This brief covers 13 crystals of space group P3m1. For each, it gives formation energy and density of states near the Fermi level. The values come from WC calculations run in SIESTA 5.4.2.

```
crystal,formation energy (eV/atom),DOS within 0.2 eV of the Fermi level (states/eV per atom)
InNi2AuSb,-0.11,0.410
Mn2Cd2Te3Se,-0.17,0.285
HfTiWN3,-1.49,0.461
TiWN,-1.04,0.413
GaSb2AsP2,0.11,0.228
In2NiCu2Au,-0.03,0.299
InNi2CuSb,-0.05,0.370
HfTaNbN3,-1.61,0.407
Al2GaSb2N,0.00,0.207
InNi2AgSb,-0.06,0.370
MgHg2Se2S,-0.69,0.347
TaWN,-0.59,0.572
VWN2,-0.83,0.854
```

Sorting by formation energy roughly reverses the order by density of states near the Fermi level. The crystals with a higher formation energy mostly show a lower density of states near the Fermi level. Not every pair fits. For TaWN, the formation energy is -0.59 eV/atom, higher than the -1.61 eV/atom of HfTaNbN3. Its density of states near the Fermi level of 0.572 states/eV per atom is higher than the 0.407 states/eV per atom of HfTaNbN3. A mean density of states near the Fermi level of 0.575 states/eV per atom holds for the 4 crystals that contain tungsten. The remaining ones average 0.325 states/eV per atom. The density of states near the Fermi level spans from 0.207 states/eV per atom for Al2GaSb2N to 0.854 states/eV per atom for VWN2.